Longitudinal speed of sound, density and Young's modulus of crystals of space group Fdd2

In this section we compare 7 crystals of space group Fdd2. With PET-MAD-S 1.6 in UPET, we calculate their longitudinal speed of sound, density and Young's modulus, which the table lists.

```
crystal  longitudinal speed of sound (km/s)  density (g/cm³)  Young's modulus (GPa)
ZrP2S6                                 2.78              2.3                     12
HfP2S6                                 2.70              2.9                     16
In2TeS                                 2.88              5.5                     38
MoSiGe                                 6.63              7.7                    304
HfSiGe                                 4.98              9.2                    201
TiWSn4                                 4.09              9.2                    122
ZrHfN2                                 6.59             10.5                    412
```

Most crystals follow one pattern here: the higher the Young's modulus, the higher the longitudinal speed of sound. The trend breaks for HfP2S6 and ZrP2S6. Although the Young's modulus of HfP2S6 is higher (16 GPa, compared with 12 GPa for ZrP2S6), the longitudinal speed of sound of HfP2S6 is lower (2.70 km/s, compared with 2.78 km/s). If we split the table, the 3 crystals that contain sulfur reach a mean longitudinal speed of sound of 2.79 km/s, and the rest reach 5.57 km/s. MoSiGe has the highest longitudinal speed of sound in the table (6.63 km/s), and HfP2S6 has the lowest longitudinal speed of sound (2.70 km/s).